### The defect formation energy and outward shift of the neighbours of point defects in crystals that contain aluminium from calculation

For 13 point defects in crystals that contain aluminium, the defect formation energy and outward shift of the neighbours were computed with UPET using PET-OMat-S. The values are collected in the table below.

```
crystal     crystal structure                                                      defect  defect formation energy (eV)  mean outward shift of neighbours (Å)
TiAl                  WC type                         Al-on-Ti antisite, cell of 36 atoms                          -0.9                                 0.029
Al4NiRhRu2               R-3m                         Rh-on-Ru antisite, cell of 32 atoms                          -0.7                                 0.006
Al3CoPtRh                P4mm                         Rh-on-Pt antisite, cell of 24 atoms                          -0.3                                -0.011
Al2Co               CdI2 type                         Co-on-Al antisite, cell of 27 atoms                          -0.2                                -0.056
Mg17Al6Tl6                 C2  Tl vacancy (next to 1 Al, 9 Mg and 2 Tl), cell of 28 atoms                           0.1                                -0.124
Al5GaP6                    Cm           Ga-on-Al antisite (site 1 of 5), cell of 36 atoms                           0.4                                 0.005
MgAl3                    Cmmm        Al vacancy (next to 8 Al and 4 Mg), cell of 31 atoms                           0.7                                -0.015
AlGaIn2N4                P3m1           In-on-Ga antisite (site 2 of 2), cell of 48 atoms                           0.9                                 0.160
TiAl2                    Cmcm                                Ti vacancy, cell of 35 atoms                           2.3                                -0.014
AlGa3AsP3                 R3m                   P vacancy (site 2 of 3), cell of 31 atoms                           3.1                                -0.102
Y2ScAlN4                 R-3m          N vacancy (next to 3 Sc and 3 Y), cell of 31 atoms                           3.7                                 0.058
AlInAsP                  P3m1                  As vacancy (site 3 of 3), cell of 35 atoms                           3.7                                -0.187
Y6AlInN8                 C2/m                   Y vacancy (site 3 of 3), cell of 31 atoms                           7.9                                 0.175
```

No clear relation between defect formation energy and outward shift of the neighbours emerges from this table. No crystal in the table exceeds the Y vacancy in Y6AlInN8 in outward shift of the neighbours (0.175 Å), and none falls below the As vacancy in AlInAsP (-0.187 Å). Here the defects carry no charge, and the energies assume that atoms are exchanged with the pure elements.